# Density and minimum direct gap of crystals of two elements

Listed here are 7 crystals of two elements together with their density and minimum direct gap. The values come from OFR2 calculations run in VASP 6.6.1. Mean atomic masses are derived from the formulas and are not outputs of the calculations.

```
crystal    structure  density (g/cm³)  minimum direct gap (eV)  mean atomic mass (u)
HfO2          Pca2_1           10.696                    4.672                 70.16
CdSe     zinc blende            5.635                    0.748                 95.69
BeTe     zinc blende            5.073                    3.785                 68.31
CdS         wurtzite            4.806                    1.264                 72.23
MgSe       rock salt            4.305                    3.120                 51.64
Na2O          rutile            2.137                    1.113                 20.66
MgS           P6_3mc            2.106                    3.706                 28.18
```

The largest minimum direct gap in the table belongs to HfO2, at 4.672 eV, and the smallest to CdSe, at 0.748 eV. Knowing the density of a crystal here says little about its minimum direct gap. Compare Na2O (density 2.137 g/cm³, minimum direct gap 1.113 eV) with MgS (density 2.106 g/cm³, minimum direct gap 3.706 eV): the first property is nearly equal, the second is not.